Minimum optical phonon frequency and minimum direct gap of crystals that contain magnesium from calculation

We calculated the minimum optical phonon frequency and minimum direct gap of 10 crystals that contain magnesium with r2SCAN in the unnamed plane-wave code, and the table collects the results.

```
crystal     structure  min. optical phonon at Γ (cm⁻¹)  minimum direct gap (eV)
Mg2As2O7         C2/m                           -82.72                     4.31
MgS          P4_2/mnm                            45.91                     4.07
MgZn4S5           R3m                            44.93                     2.83
MgIn2O4        spinel                            86.52                     2.60
MgGe2TeO6       Fm-3m                          -247.75                     2.49
MgZrN2           R-3m                           164.26                     2.49
MgZn3O4          C2/m                           136.12                     2.38
MgPbTeSe          R3m                            57.25                     1.44
MgCd5Te6         P3m1                            18.62                     1.39
Mg2HfGeSe6         R3                            56.08                     0.40
```

Among these crystals, Mg2HfGeSe6 has the smallest minimum direct gap, 0.40 eV, while that of Mg2As2O7 is largest, 4.31 eV. Sorting the crystals by minimum direct gap gives no clear pattern in their minimum optical phonon frequency. Read the negative entries in the frequency table as imaginary frequencies. They mean the structure is not stable in the form shown.